### Calculated volume per atom, density and band gap of crystals that contain iodine

For 9 crystals that contain iodine, the volume per atom, density and band gap given below were calculated with PBE+D4 in CP2K 2026.2. The mean atomic mass is independent of the calculations, being determined by the formula.

| crystal | volume per atom (Å³) | density (g/cm³) | mean atomic mass (u) | band gap (eV) |
|---|---|---|---|---|
| Cu2AuI3 (P3m1) | 29.108 | 6.7 | 117.5 | 0.5 |
| BaBiIO2 (Cmcm) | 25.704 | 6.5 | 101.0 | 2.9 |
| CuI (wurtzite) | 27.608 | 5.7 | 95.2 | 1.2 |
| Cu2IN (C2) | 20.033 | 5.6 | 67.0 | 0.0 |
| NaIO3 (P2_13) | 16.124 | 4.1 | 39.6 | 3.2 |
| NaIO4 (I4_1/a) | 14.569 | 4.1 | 35.6 | 1.6 |
| Rb2IBr (P4/mmm) | 39.669 | 4.0 | 94.4 | 3.2 |
| CaCdAsI (Pmm2) | 37.774 | 3.9 | 88.6 | 1.1 |
| RbI (rock salt) | 50.391 | 3.5 | 106.2 | 3.9 |

At the top of the volume per atom scale stands RbI with 50.391 Å³, at the bottom NaIO4 with 14.569 Å³. Ordered by volume per atom, the crystals fall roughly into the same order of mean atomic mass.

Compared with BaBiIO2, CaCdAsI has a larger volume per atom (37.774 Å³ against 25.704 Å³) but a lower mean atomic mass (88.6 u against 101.0 u), contrary to the trend. Another counterexample concerns Rb2IBr and Cu2AuI3. Although Rb2IBr has the larger volume per atom of the two (39.669 Å³ versus 29.108 Å³), its mean atomic mass is lower (94.4 u versus 117.5 u).